Calculated maximum zone-centre phonon frequency without LO shift and formation energy: crystals of four elements

Below are maximum zone-centre phonon frequency without LO shift and formation energy for 19 crystals of four elements. The values were computed with PET-OMAD-S, using UPET 0.3.1.

```
crystal       structure  max. phonon at Γ, no LO shift (cm⁻¹)  formation energy (eV/atom)
HgSnAsN             R3m                                377.71                      0.4286
Ga2InBi3N6         P3m1                                614.22                      0.2733
NbSi3Ge2C2         Cmm2                                754.36                      0.2509
Ag3AuPb3Sb         Pmm2                                128.45                      0.0807
Au2HgSiTe4        I-42m                                322.28                      0.0028
YInAs2N4          P-4m2                                581.40                     −0.1023
AlTlAsP             R3m                                403.41                     −0.1150
GePbTeS            Pmm2                                142.55                     −0.2292
Al3Ga5Sb3As5       P3m1                                347.05                     −0.2336
AlIn5As2P4           Cm                                392.35                     −0.2483
TaWSi2Ge2          C2/m                                341.51                     −0.2763
SrScB4C4           P4/m                               1334.77                     −0.3116
TiAl8CuRh2         Cmmm                                450.59                     −0.3263
Al3B3Sb2N4           Cm                               1171.60                     −0.3534
Zn2Cd6Se5S3         R3m                                257.76                     −0.4743
BaGaGeH            P3m1                               1135.84                     −0.5456
KNaMg2As2          P4mm                                299.18                     −0.6451
Sc2AlInN4        P4/mmm                                738.98                     −1.2257
YScAlN3            Imm2                                602.46                     −1.5859
```

The formation energy of HgSnAsN, 0.4286 eV/atom, is the highest in the table. That of YScAlN3, −1.5859 eV/atom, is the lowest. Sorting by formation energy gives no clear pattern in maximum zone-centre phonon frequency without LO shift. Of the crystals listed, 3 contain scandium. Their mean formation energy is −1.0411 eV/atom, against −0.1571 eV/atom for the others.

Calculations of this kind do not determine which crystals can be made. Some of those listed exist only on paper.